The linear thermal expansion coefficient at 300 K and lattice parameter b of 9 crystals of space group P2/c were calculated with PET-OMAD-S in UPET and are gathered in the table that follows.

```
crystal,linear thermal expansion at 300 K (×10⁻⁶/K),b (Å)
ScTaO4,4.0,5.67
TaInO4,3.7,5.80
NbAlO4,5.4,5.45
NbInO4,3.9,5.80
YTaO4,8.1,5.43
NbGaO4,6.6,5.57
YTaSe4,9.5,6.93
ScNbO4,4.2,5.65
YTaS4,8.8,6.59
```

The linear thermal expansion coefficient at 300 K ranges from 3.7 ×10⁻⁶/K for TaInO4 to 9.5 ×10⁻⁶/K for YTaSe4. Within this table there is no discernible connection between the linear thermal expansion coefficient at 300 K and the lattice parameter b. Separating out the 3 crystals that contain yttrium gives a mean linear thermal expansion coefficient at 300 K of 8.8 ×10⁻⁶/K for that group and 4.6 ×10⁻⁶/K for the remainder. For YTaO4 8.1 ×10⁻⁶/K, YTaS4 8.8 ×10⁻⁶/K, YTaSe4 9.5 ×10⁻⁶/K, the linear thermal expansion coefficient at 300 K climbs at every step as the changing element moves further down its group.